Calculations with PBEsol in VASP gave the mean nearest-neighbour distance and ionisation energy of the 15 films with (11-20) faces listed here.

```
crystal            crystal structure                    film  mean nearest-neighbour distance (Å)  ionisation energy (eV)
CdAs2O6(11-20)                 P-31m                   4.9 Å                                1.799                   7.727
AlN(11-20)                  wurtzite                   7.8 Å                                1.841                   5.726
MgO(11-20)                  wurtzite                  16.5 Å                                1.953                   5.699
GaInP2(11-20)                   P3m1                   6.0 Å                                2.380                   5.537
Zn2Hg2TeS3(11-20)                  –  8 Å, Te at the surface                                2.373                   5.427
Al2AsP(11-20)                   P3m1                  15.7 Å                                2.375                   5.426
AlGaPN(11-20)                   P3m1                   5.2 Å                                1.984                   5.383
AlGa3AsP3(11-20)                 R3m                   5.8 Å                                2.351                   5.375
ScInO3(11-20)               P6_3/mmc                   6.9 Å                                2.021                   5.300
AlCuTe2(11-20)                  P3m1                   8.5 Å                                2.569                   5.208
AlGaSbAs(11-20)                  R3m                   4.2 Å                                2.461                   5.194
ScInS2(11-20)                      –   7 Å, S at the surface                                2.511                   4.999
NaInSe2(11-20)                  R-3m                   6.0 Å                                2.686                   4.698
Li3AgPCl(11-20)                  R3m                  10.6 Å                                2.394                   4.435
CaCuP(11-20)                P6_3/mmc                   8.0 Å                                2.434                   3.675
```

As a tendency, the ionisation energy was lower for crystals with a larger mean nearest-neighbour distance. One exception was GaInP2(11-20): its mean nearest-neighbour distance was larger than that of ScInO3(11-20) (2.380 Å against 2.021 Å), yet its ionisation energy was higher (5.537 eV against 5.300 eV). At 7.727 eV, CdAs2O6(11-20) showed the highest ionisation energy of the table. CaCuP(11-20) showed the lowest ionisation energy, at 3.675 eV.